## The density of states near the Fermi level and work function of films with (010) faces as calculated

Below are 15 films with (010) faces with their density of states near the Fermi level and work function. All values are calculated, with LDA in CP2K 2026.2. For the structures I relied on a prior relaxation with PBE.

\begin{tabular}{lrrrr}
\hline
crystal & crystal structure & film & DOS within 0.2 eV of the Fermi level (states/eV per atom) & work function (eV) \\
\hline
La2CdSi(010) & Amm2 & 6.8 Å & 1.2 & 3.234 \\
TiMo2(010) & Fmmm & 11.4 Å & 1.1 & 4.928 \\
CoNiSiGe(010) & Pmn2\_1 & 5.3 Å & 1.1 & 4.736 \\
ZrNi(010) & Cmcm & 20.0 Å & 0.9 & 3.858 \\
Zr3TiN2(010) & Amm2 & 11.5 Å & 0.8 & 3.635 \\
CuAgO2(010) & C2/m & 5.7 Å & 0.7 & 6.336 \\
TiAl6Mo(010) & C2/m & 7.6 Å & 0.7 & 4.524 \\
Mo2AsP(010) & Pmc2\_1 & 19.2 Å & 0.6 & 3.843 \\
ZrTi3N4(010) & C2/m & 4.6 Å & 0.5 & 3.566 \\
ZrTi2N3(010) & Immm & 4.4 Å & 0.5 & 2.955 \\
Ni2SiGe(010) & Pmn2\_1 & 16.0 Å & 0.5 & 4.662 \\
Si2GeC(010) & Cm & 5.2 Å & 0.4 & 5.140 \\
ZrTi5N6(010) & C2/m & 9.2 Å & 0.4 & 3.583 \\
Al3Ag(010) & P2/c & 11.5 Å & 0.4 & 4.409 \\
ZrGa2(010) & Cmmm & 19.5 Å & 0.4 & 4.212 \\
\hline
\end{tabular}

No crystal here has a work function above that of CuAgO2(010) (6.336 eV) or below that of ZrTi2N3(010) (2.955 eV). Knowing the density of states near the Fermi level of a crystal in this table tells little about its work function.